Calculations with GFN1-xTB in tblite 0.8.0 supplied the volume per atom and density for the 9 crystals that contain antimony listed here. The mean atomic mass is included for reference. It depends only on the formula and not on any calculation.

```
crystal            mean atomic mass (u)  volume per atom (Å³)  density (g/cm³)
GaIn5SbP5 (Pmm2)                     77                  26.7            4.764
AlGa4SbAs4 (Cm)                      73                  24.4            4.941
Al6Ga2SbP7 (Cm)                      40                  22.1            3.012
Al5SbAsP3 (R3m)                      42                  22.1            3.194
Al6SbP5 (Pmm2)                       37                  21.9            2.768
Al12Sb2AsP9 (Cm)                     38                  21.9            2.903
B7SbN8 (Amm2)                        19                  10.5            3.055
Al2Ga2SbAs2P (Cm)                    62                  23.5            4.388
AlIn3SbP3 (Cm)                       73                  26.5            4.599
```

Crystals with a higher mean atomic mass tend, on the whole, to have a larger volume per atom as well. Among these crystals, GaIn5SbP5 has the largest volume per atom, at 26.7 Å³, and B7SbN8 the smallest, at 10.5 Å³.